**Computed values of defect formation energy and gap between filled and empty levels, point defects in crystals that contain selenium**

This table holds the calculated defect formation energy and gap between filled and empty levels of 12 point defects in crystals that contain selenium. The calculations were done in VASP at the PBEsol level.

| crystal | crystal structure | defect | defect formation energy (eV) | gap between filled and empty levels (eV) |
|---|---|---|---|---|
| Ge3TeSeS | P3m1 | S-on-Te antisite, cell of 24 atoms | −0.332 | 0.09 |
| Pb2SeS | P4/nmm | S-on-Se antisite, cell of 32 atoms | −0.030 | 0.15 |
| ZnHgSeS | R3m | S vacancy, cell of 27 atoms | 1.743 | 0.31 |
| Sn2SeS3 | Imm2 | S vacancy (site 1 of 3), cell of 23 atoms | 1.839 | 0.00 |
| Zn3Cd3Se5S | P3m1 | Se vacancy (site 4 of 5), cell of 35 atoms | 2.147 | 0.70 |
| HfTeSe | – | Te vacancy, sheet, cell of 35 atoms | 2.217 | 0.00 |
| ScSbTe2Se | – | Te vacancy (next to 3 Sc), sheet, cell of 34 atoms | 2.620 | 0.00 |
| ZnCdSe2 | P-4m2 | Se vacancy, +3% biaxial strain in the (001) plane, cell of 31 atoms | 2.804 | 1.18 |
| ZrHf2Se3S3 | – | Se vacancy (next to 1 Hf and 2 Zr), sheet, cell of 26 atoms | 2.880 | 0.00 |
| Zn4CdTe4Se | R3m | Te vacancy (site 3 of 4), cell of 29 atoms | 3.148 | 0.46 |
| Zn2SeS | Cm | S vacancy (site 1 of 3), cell of 35 atoms | 3.617 | 1.87 |
| Zn3Cd3SeS5 | P3m1 | Cd vacancy (site 1 of 3), cell of 35 atoms | 3.646 | 0.00 |

The S vacancy in Zn2SeS has a defect formation energy of 3.617 eV and the Cd vacancy in Zn3Cd3SeS5 one of 3.646 eV, nearly the same. The gap between filled and empty levels, however, comes out as 1.87 eV for the S vacancy in Zn2SeS and 0.00 eV for the Cd vacancy in Zn3Cd3SeS5. There is no clear connection between the defect formation energy and the gap between filled and empty levels of these crystals. The mean gap between filled and empty levels is 0.75 eV for the 6 crystals that contain zinc and 0.04 eV for all others. The defect energies are for neutral defects, with atoms exchanged with the pure elements.